# A comparison of linear thermal expansion coefficient at 300 K and Poisson's ratio in crystals of three elements

The table below lists the linear thermal expansion coefficient at 300 K and Poisson's ratio of 11 crystals of three elements, calculated with PET-OMAD-S in UPET 0.3.1.

```
crystal     structure  linear thermal expansion at 300 K (×10⁻⁶/K)  Poisson's ratio
Zn2CdO3         I-4m2                                            3           0.3963
NiSiGe   half-Heusler                                           13           0.3630
TaCu2Ir        P4/mmm                                           17           0.3603
NaTlO2           R-3m                                           20           0.2851
Ga3As2N         I-4m2                                            9           0.2792
GaAlP2           P3m1                                            4           0.2731
Ga4Sb3P         P-43m                                            7           0.2667
TiRu2Si        P4/mmm                                            7           0.2628
GaAlN2          I-42d                                            4           0.2612
Ga2HgS4           I-4                                            7           0.2595
ZnBeTe2         P-4m2                                            9           0.2546
```

The data do not indicate a systematic dependence of the linear thermal expansion coefficient at 300 K on the Poisson's ratio. Of the crystals in the table, 5 contain gallium. Their Poisson's ratio averages 0.2679, against 0.3204 for the others.